Calculated mean nearest-neighbour distance and density for a set of crystals of space group Cm that contain tin

The following table summarizes calculated mean nearest-neighbour distance and density for 14 crystals of space group Cm that contain tin. The calculations employed PET-OMat-S as implemented in UPET. The mean atomic mass listed in the table is derived from the composition rather than from the calculations.

| crystal | mean atomic mass (u) | mean nearest-neighbour distance (Å) | density (g/cm³) |
|---|---|---|---|
| Si5SnC6 | 27.60 | 1.91 | 4.04 |
| Si2Sn | 58.29 | 2.45 | 3.86 |
| Si3Ge4Sn | 61.69 | 2.45 | 4.30 |
| Si4Ge7Sn3 | 69.78 | 2.47 | 4.63 |
| Si2Ge9Sn | 69.05 | 2.47 | 4.74 |
| Si3GeSn2 | 65.72 | 2.48 | 4.24 |
| Si5GeSn4 | 68.79 | 2.50 | 4.34 |
| Si6Ge5Sn5 | 70.33 | 2.50 | 4.49 |
| SiGe2Sn | 73.01 | 2.51 | 4.70 |
| CdAg2SnTe3S | 107.71 | 2.64 | 5.56 |
| Ge2Sn3 | 100.28 | 2.67 | 5.31 |
| GeSnSb2Te4Se | 113.80 | 2.85 | 5.76 |
| Ge3SnTe4 | 105.88 | 2.86 | 5.93 |
| GeSnTe2 | 111.63 | 2.90 | 6.01 |

The largest mean nearest-neighbour distance in the table, 2.90 Å, belongs to GeSnTe2, and the smallest, 1.91 Å, to Si5SnC6. In general, the mean atomic mass is higher where the mean nearest-neighbour distance is larger, although the relation is not strict. One departure from the trend concerns Si5GeSn4 and Si4Ge7Sn3: the mean nearest-neighbour distance of Si5GeSn4 is larger (2.50 Å versus 2.47 Å), yet its mean atomic mass (68.79 u) is lower than that of Si4Ge7Sn3 (69.78 u).